**Point defects in crystals that contain sulfur: calculated defect formation energy, maximum shift of a host atom and outward shift of the neighbours**

The table lists the defect formation energy, maximum shift of a host atom and outward shift of the neighbours of 16 point defects in crystals that contain sulfur. We calculate all values with SevenNet-0 in SevenNet 0.13.0.

| crystal | crystal structure | defect | defect formation energy (eV) | max. shift of a host atom (Å) | mean outward shift of neighbours (Å) |
|---|---|---|---|---|---|
| VWS4 | – | V vacancy, sheet, cell of 35 atoms | 4.4 | 0.09 | 0.05 |
| Sn2SO3 | R-3m | S-on-Sn antisite (6-fold site), cell of 24 atoms | 3.9 | 0.57 | 0.03 |
| HfTeS | – | S vacancy, sheet, cell of 35 atoms | 3.3 | 0.42 | 0.42 |
| Zn2Cd2HgS5 | R3m | Cd vacancy (site 2 of 2), cell of 29 atoms | 3.0 | 0.25 | -0.22 |
| ZnCd3S4 | Cm | S-on-Cd antisite (site 2 of 3), cell of 32 atoms | 2.8 | 1.31 | 0.17 |
| Zn5Se4S | R3m | Zn vacancy (site 5 of 5), cell of 29 atoms | 2.6 | 0.16 | -0.15 |
| Zn2SeS | Cm | Zn vacancy (site 1 of 6), cell of 35 atoms | 2.3 | 0.18 | -0.11 |
| Si2P2S | Cmc2_1 | Si vacancy, cell of 29 atoms | 2.3 | 0.95 | 0.14 |
| ZnHg2TeS2 | Imm2 | Te-on-Zn antisite, cell of 30 atoms | 1.7 | 0.49 | 0.48 |
| SnPb2S3 | P-3m1 | S vacancy (next to 6 Pb), cell of 23 atoms | 1.6 | 0.18 | 0.00 |
| SnPb5Te4S2 | Pm | Pb-on-Te antisite (site 3 of 4), cell of 24 atoms | 1.4 | 0.19 | 0.00 |
| Bi2Sb2Te2SeS3 | – | S-on-Sb antisite (3-fold site), sheet, cell of 20 atoms | 1.2 | 1.00 | 0.28 |
| Lu3ScS4 | Pm-3m | Sc vacancy, cell of 31 atoms | 0.6 | 0.02 | 0.02 |
| CuBS2 | I-42d | Cu vacancy, cell of 31 atoms | 0.1 | 0.09 | -0.06 |
| HfS2 | – | S vacancy, sheet, cell of 35 atoms | -0.2 | 0.35 | 0.35 |
| ZnHgS2 | R3m | Zn-on-Hg antisite, cell of 28 atoms | -1.4 | 0.19 | -0.19 |

The entries do not reveal a consistent dependence of the defect formation energy on the maximum shift of a host atom. The defect formation energy ranges from -1.4 eV for the Zn-on-Hg antisite in ZnHgS2 to 4.4 eV for the V vacancy in VWS4.